The table lists the Fermi velocity and density of states near the Fermi level of 10 crystals of two elements, as calculated with r2SCAN in the unnamed code. The geometries were taken from an earlier relaxation with PBE. The column of mean atomic mass is taken from the formulae and does not depend on the calculations.

| crystal | mean Fermi velocity (×10⁵ m/s) | DOS within 0.2 eV of the Fermi level (states/eV per atom) | mean atomic mass (u) |
|---|---|---|---|
| GeSn (R-3m) | 4.91 | 0.158 | 96 |
| CuAu (P4/mmm) | 11.90 | 0.296 | 130 |
| CrSb (NiAs type) | 4.79 | 0.427 | 87 |
| Cd2Bi (P6/mmm) | 9.93 | 0.441 | 145 |
| PtSb2 (P-3m1) | 9.06 | 0.552 | 146 |
| CuO (P4_2/mmc) | 2.95 | 0.554 | 40 |
| Cu3Ir (R-3m) | 4.76 | 0.574 | 96 |
| FeO (rock salt) | 3.24 | 0.632 | 36 |
| FeNi (C2/m) | 3.43 | 0.780 | 57 |
| TiAs (NiAs type) | 2.78 | 0.792 | 61 |

Crystals with a higher mean atomic mass tend to have a higher Fermi velocity as well. The tendency is not followed by PtSb2 and CuAu. Although the mean atomic mass of PtSb2 is higher (146 u against 130 u), its Fermi velocity is lower than that of CuAu (9.06 ×10⁵ m/s against 11.90 ×10⁵ m/s).

A further exception is formed by TiAs and FeO: TiAs has the higher mean atomic mass of the two (61 u against 36 u), yet its Fermi velocity is lower than that of FeO (2.78 ×10⁵ m/s against 3.24 ×10⁵ m/s). The Fermi velocity ranges from 2.78 ×10⁵ m/s for TiAs to 11.90 ×10⁵ m/s for CuAu.